The minimum optical phonon frequency, Debye temperature, shear modulus and longitudinal speed of sound given here for 16 crystals of three elements are results of PET-OMat-S calculations carried out with UPET.

```json
[
  {"crystal": "GdYBi2 (R-3m)", "min. optical phonon at Γ (cm⁻¹)": 82, "elastic Debye temperature (K)": 180.41, "shear modulus (GPa)": 25.6, "longitudinal speed of sound (km/s)": 3.155},
  {"crystal": "AlIn5Sb6 (Cm)", "min. optical phonon at Γ (cm⁻¹)": 24, "elastic Debye temperature (K)": 187.13, "shear modulus (GPa)": 17.7, "longitudinal speed of sound (km/s)": 3.517},
  {"crystal": "FeNi2Pt (R3m)", "min. optical phonon at Γ (cm⁻¹)": 71, "elastic Debye temperature (K)": 379.83, "shear modulus (GPa)": 85.7, "longitudinal speed of sound (km/s)": 5.036},
  {"crystal": "La2MoO6 (P-31m)", "min. optical phonon at Γ (cm⁻¹)": -121, "elastic Debye temperature (K)": 364.04, "shear modulus (GPa)": 41.5, "longitudinal speed of sound (km/s)": 5.817},
  {"crystal": "Si3Ge4Sn (P-43m)", "min. optical phonon at Γ (cm⁻¹)": 70, "elastic Debye temperature (K)": 364.57, "shear modulus (GPa)": 43.7, "longitudinal speed of sound (km/s)": 5.301},
  {"crystal": "AlMoC2 (P-6m2)", "min. optical phonon at Γ (cm⁻¹)": 206, "elastic Debye temperature (K)": 557.84, "shear modulus (GPa)": 75.0, "longitudinal speed of sound (km/s)": 7.669},
  {"crystal": "ZrTa2N3 (P-3m1)", "min. optical phonon at Γ (cm⁻¹)": 89, "elastic Debye temperature (K)": 384.06, "shear modulus (GPa)": 80.1, "longitudinal speed of sound (km/s)": 5.703},
  {"crystal": "TaW2Mo (Cmm2)", "min. optical phonon at Γ (cm⁻¹)": 89, "elastic Debye temperature (K)": 331.80, "shear modulus (GPa)": 104.0, "longitudinal speed of sound (km/s)": 4.940},
  {"crystal": "Fe5Ni2Pt3 (P4/mmm)", "min. optical phonon at Γ (cm⁻¹)": 46, "elastic Debye temperature (K)": 390.37, "shear modulus (GPa)": 96.8, "longitudinal speed of sound (km/s)": 4.942},
  {"crystal": "VCr3C4 (Pmmm)", "min. optical phonon at Γ (cm⁻¹)": 103, "elastic Debye temperature (K)": 876.45, "shear modulus (GPa)": 182.8, "longitudinal speed of sound (km/s)": 9.153},
  {"crystal": "CoNiCu (C2/m)", "min. optical phonon at Γ (cm⁻¹)": 106, "elastic Debye temperature (K)": 435.48, "shear modulus (GPa)": 76.8, "longitudinal speed of sound (km/s)": 5.552},
  {"crystal": "ZnHg2Se3 (C2)", "min. optical phonon at Γ (cm⁻¹)": 29, "elastic Debye temperature (K)": 119.76, "shear modulus (GPa)": 8.5, "longitudinal speed of sound (km/s)": 1.880},
  {"crystal": "YMn2Al3 (P6/mmm)", "min. optical phonon at Γ (cm⁻¹)": 85, "elastic Debye temperature (K)": 443.72, "shear modulus (GPa)": 53.7, "longitudinal speed of sound (km/s)": 6.170},
  {"crystal": "AlWN2 (P-3m1)", "min. optical phonon at Γ (cm⁻¹)": 205, "elastic Debye temperature (K)": 678.17, "shear modulus (GPa)": 198.6, "longitudinal speed of sound (km/s)": 7.368},
  {"crystal": "CoCuSe2 (P3m1)", "min. optical phonon at Γ (cm⁻¹)": 46, "elastic Debye temperature (K)": 163.33, "shear modulus (GPa)": 10.0, "longitudinal speed of sound (km/s)": 3.492},
  {"crystal": "TaRuN2 (P-3m1)", "min. optical phonon at Γ (cm⁻¹)": -66, "elastic Debye temperature (K)": 432.83, "shear modulus (GPa)": 98.7, "longitudinal speed of sound (km/s)": 5.772}
]
```

Where the Debye temperature is higher, the shear modulus is usually higher too. An exception is YMn2Al3: its Debye temperature is higher than that of TaW2Mo (443.72 K against 331.80 K), yet its shear modulus is lower (53.7 GPa against 104.0 GPa). Among the crystals listed, the shear modulus is highest for AlWN2 at 198.6 GPa and lowest for ZnHg2Se3 at 8.5 GPa. Negative entries among the phonon frequencies stand for imaginary modes, which show that the structure is unstable in this form.